## Point defects in crystals that contain silicon: maximum atomic spin moment and gap between filled and empty levels

Below are the maximum atomic spin moment and gap between filled and empty levels for 8 point defects in crystals that contain silicon. I computed every value with PBE in GPAW.

```
crystal    crystal structure                                     defect  max. spin moment of an atom (μB)  gap between filled and empty levels (eV)
CdSiN2                   R3m               Cd vacancy, cell of 27 atoms                             0.189                                      0.00
OsSi                   P2_13                                   12.5% Co                             0.755                                      0.00
Si2GeN4                   Cc  N vacancy (site 4 of 4), cell of 27 atoms                             0.139                                      0.12
SiO2                      P1                  B-doped, cell of 48 atoms                             0.240                                      0.33
Ru4Si3Ge                  R3        Ru-on-Ge antisite, cell of 32 atoms                             0.001                                      0.00
Si3Ge3N8                  Pm                                    6.25% C                             0.228                                      0.43
ScTaSi2O8              I-4m2               Ta vacancy, cell of 47 atoms                             0.249                                      0.00
ZrSiC2                  P3m1                 La-doped, cell of 32 atoms                             0.195                                      0.05
```

The maximum atomic spin moment runs from 0.001 μB for the Ru-on-Ge antisite in Ru4Si3Ge up to 0.755 μB for OsSi with 12.5% Co. In these crystals the maximum atomic spin moment and the gap between filled and empty levels look unrelated. Averaged over the 3 crystals that contain germanium, the maximum atomic spin moment is 0.123 μB. For the rest it is 0.326 μB.